## Data on crystals of two elements: density, volume per atom and band gap

For 13 crystals of two elements, the density, volume per atom and band gap given here were obtained from PBEsol calculations carried out with SIESTA 5.4.2.

```json
[
  {"crystal": "MoSi2 (P6_222)", "density (g/cm³)": 6.325, "volume per atom (Å³)": 13.31, "band gap (eV)": 0.3},
  {"crystal": "RbCl (rock salt)", "density (g/cm³)": 2.861, "volume per atom (Å³)": 35.09, "band gap (eV)": 4.9},
  {"crystal": "MgTe (zinc blende)", "density (g/cm³)": 3.736, "volume per atom (Å³)": 33.76, "band gap (eV)": 2.3},
  {"crystal": "Ta2Se (P4/nmm)", "density (g/cm³)": 13.074, "volume per atom (Å³)": 18.66, "band gap (eV)": 0.0},
  {"crystal": "GaSb (zinc blende)", "density (g/cm³)": 5.554, "volume per atom (Å³)": 28.62, "band gap (eV)": 0.1},
  {"crystal": "CuAu3 (Cu3Au type)", "density (g/cm³)": 17.238, "volume per atom (Å³)": 15.76, "band gap (eV)": 0.0},
  {"crystal": "GaP (wurtzite)", "density (g/cm³)": 4.132, "volume per atom (Å³)": 20.24, "band gap (eV)": 1.3},
  {"crystal": "SiC (P6_3mc)", "density (g/cm³)": 3.174, "volume per atom (Å³)": 10.49, "band gap (eV)": 1.9},
  {"crystal": "SrO (rock salt)", "density (g/cm³)": 5.090, "volume per atom (Å³)": 16.90, "band gap (eV)": 3.2},
  {"crystal": "CdS (zinc blende)", "density (g/cm³)": 4.835, "volume per atom (Å³)": 24.81, "band gap (eV)": 1.2},
  {"crystal": "CdF2 (fluorite)", "density (g/cm³)": 6.387, "volume per atom (Å³)": 13.04, "band gap (eV)": 3.0},
  {"crystal": "In2Se3 (C2/m)", "density (g/cm³)": 5.737, "volume per atom (Å³)": 27.01, "band gap (eV)": 0.2},
  {"crystal": "CdAs2 (I4_122)", "density (g/cm³)": 5.705, "volume per atom (Å³)": 25.44, "band gap (eV)": 0.3}
]
```

In general, a larger band gap goes along with a lower density in this set. CdF2 and GaSb go against this: CdF2 has the larger band gap of the two (3.0 eV against 0.1 eV), yet its density is higher (6.387 g/cm³ against 5.554 g/cm³).